**Crystals of three elements, computed Poisson's ratio, volume per atom, elastic constant C33 and longitudinal speed of sound**

Below are 8 crystals of three elements. For each, Poisson's ratio, volume per atom, elastic constant C33 and longitudinal speed of sound were calculated with PET-OMat-S, using UPET.

```
crystal            Poisson's ratio  volume per atom (Å³)  C33 (GPa)  longitudinal speed of sound (km/s)
CaP2C (R-3m)                0.4034                27.491      59.34                                4.65
PdPtSi4 (R-3m)              0.3988                15.510     171.62                                4.92
Co6NiAg (P-6m2)             0.3112                11.728     329.88                                5.39
AlCoNi2 (R-3m)              0.3085                11.587     357.85                                6.05
Cr3Ga2Mo3 (R32)             0.3023                13.746     338.04                                6.28
Zr2HfN3 (I4/mmm)            0.2703                11.984     461.33                                6.67
NbAl3Ni2 (P4/mmm)           0.2764                13.592     200.45                                6.67
ZrTiN2 (P4/mmm)             0.2753                11.024     503.64                                8.31
```

The Poisson's ratio is highest for CaP2C (0.4034) and lowest for Zr2HfN3 (0.2703). A higher longitudinal speed of sound mostly goes with a lower Poisson's ratio. ZrTiN2 and Zr2HfN3 break the trend. The longitudinal speed of sound is higher for ZrTiN2 (8.31 km/s) than for Zr2HfN3 (6.67 km/s). The Poisson's ratio is higher for ZrTiN2 (0.2753) than for Zr2HfN3 (0.2703).